Summary of maximum shift of a host atom, density of states near the Fermi level and defect formation energy for point defects in crystals that contain tantalum

The table below lists the maximum shift of a host atom, density of states near the Fermi level and defect formation energy of 9 point defects in crystals that contain tantalum, as calculated with PBE+D3(BJ) in VASP.

| crystal | crystal structure | defect | max. shift of a host atom (Å) | DOS within 0.4 eV of the Fermi level (states/eV per atom) | defect formation energy (eV) |
|---|---|---|---|---|---|
| TaWSe3S | P3m1 | Se-on-S antisite, cell of 24 atoms | 0.0 | 0.36 | 0.452 |
| TaMoS4 | P-6m2 | Mo-on-Ta antisite, cell of 24 atoms | 0.0 | 0.28 | 0.406 |
| TaWSe2S2 | P3m1 | S vacancy (next to 3 W), cell of 23 atoms | 0.0 | 0.41 | 3.934 |
| TaWSe4 | P-6m2 | W vacancy, cell of 23 atoms | 0.1 | 0.67 | 4.516 |
| TaW3S8 | Pmm2 | W vacancy (site 3 of 3), cell of 23 atoms | 0.1 | 0.54 | 6.407 |
| TaSn3Se8 | P2/m | Ta-on-Sn antisite (site 1 of 2), cell of 24 atoms | 0.3 | 0.32 | -1.043 |
| TaPt3Se7S | P3m1 | S-on-Se antisite (site 5 of 7), cell of 36 atoms | 0.3 | 0.31 | -0.584 |
| TaSnSe4 | P-3m1 | F interstitial, cell of 25 atoms | 0.4 | 0.29 | -1.583 |
| TaSbSe2S2 | P-6m2 | Sb-on-Se antisite, cell of 24 atoms | 0.5 | 0.32 | 1.076 |

The data indicate that defect formation energy and density of states near the Fermi level tend to increase together. A higher defect formation energy is mostly accompanied by a higher density of states near the Fermi level. One exception is the Mo-on-Ta antisite in TaMoS4, compared with the Ta-on-Sn antisite in TaSn3Se8. Although the defect formation energy of the Mo-on-Ta antisite in TaMoS4 is higher (0.406 eV against -1.043 eV), its density of states near the Fermi level (0.28 states/eV per atom) is lower than that of the Ta-on-Sn antisite in TaSn3Se8 (0.32 states/eV per atom).